**Table of outward shift of the neighbours, maximum shift of a host atom, defect formation energy and gap between filled and empty levels for point defects in crystals that contain selenium**

For 9 point defects in crystals that contain selenium, the outward shift of the neighbours, maximum shift of a host atom, defect formation energy and gap between filled and empty levels were calculated at the r2SCAN level using the unnamed code. The results are collected in the following table.

| crystal | crystal structure | defect | mean outward shift of neighbours (Å) | max. shift of a host atom (Å) | defect formation energy (eV) | gap between filled and empty levels (eV) |
|---|---|---|---|---|---|---|
| Cd5SeS4 | R3m | S vacancy (site 1 of 4), cell of 29 atoms | −0.27 | 0.62 | 3.1 | 1.4 |
| Li2In2SeS3 | C2 | Se vacancy, cell of 47 atoms | −0.10 | 0.56 | 2.3 | 2.5 |
| MgZn3Se2S2 | P3m1 | Zn-on-Mg antisite, cell of 32 atoms | −0.07 | 0.08 | 1.4 | 2.1 |
| ZnHg3Te2Se2 | Cm | Zn vacancy, cell of 31 atoms | −0.07 | 0.27 | 2.2 | 0.0 |
| Cd2TeSe | P-4m2 | Se vacancy, cell of 31 atoms | 0.01 | 0.77 | 3.0 | 1.4 |
| InCuSe2 | P-4m2 | Se vacancy, cell of 31 atoms | 0.06 | 0.59 | 2.2 | 0.4 |
| Th2SeN2 | I4/mmm | N vacancy, cell of 24 atoms | 0.09 | 0.09 | 4.5 | 0.0 |
| HfTiSe4 | Pc | Ti vacancy, cell of 23 atoms | 0.14 | 0.82 | 5.2 | 0.0 |
| LiAlCo4Se8 | F-43m | Li-on-Co antisite, cell of 28 atoms | 0.16 | 0.30 | 0.2 | 0.0 |

The outward shift of the neighbours is largest for the Li-on-Co antisite in LiAlCo4Se8 and smallest for the S vacancy in Cd5SeS4, at 0.16 Å and −0.27 Å respectively. As a rule, though not without exception, a crystal with a larger outward shift of the neighbours has a smaller gap between filled and empty levels. The trend does not hold for every pair. The Se vacancy in InCuSe2 has the larger outward shift of the neighbours (0.06 Å against −0.07 Å), yet its gap between filled and empty levels is larger than that of the Zn vacancy in ZnHg3Te2Se2 (0.4 eV against 0.0 eV). Averaged over the 3 crystals that contain sulfur, the outward shift of the neighbours is −0.15 Å, compared with 0.07 Å for the remaining crystals. All defects are taken as neutral. Their energies are given for exchange of atoms with the pure elements.